This memo covers 9 crystals that contain barium. For each, longitudinal speed of sound and elastic constant C13 were calculated with LDA, using GPAW 26.7.0.

| crystal | structure | longitudinal speed of sound (km/s) | C13 (GPa) |
|---|---|---|---|
| BaNaAs | P-6m2 | 3.435 | 10 |
| BaAgAs | P-6m2 | 3.891 | 27 |
| BaAgAs | P6_3/mmc | 3.926 | 34 |
| BaLiAs | P-6m2 | 3.985 | 16 |
| BaMg2Sb2 | P-3m1 | 4.131 | 25 |
| BaClF | P4/nmm | 4.156 | 44 |
| BaLiAs | P6_3/mmc | 4.209 | 27 |
| BaTiO3 | R3m | 6.213 | 58 |
| BaTaNO2 | P4/mmm | 6.672 | 105 |

Sorting by longitudinal speed of sound roughly sorts by elastic constant C13 too. A higher longitudinal speed of sound mostly means a higher elastic constant C13. BaLiAs (P-6m2) and BaAgAs (P-6m2) go against this. BaLiAs (P-6m2) has the higher longitudinal speed of sound (3.985 km/s against 3.891 km/s), yet its elastic constant C13 is lower: 16 GPa against 27 GPa. Grouped by whether they contain arsenic: mean longitudinal speed of sound is 3.889 km/s for the 5 that do and 5.293 km/s for those that do not.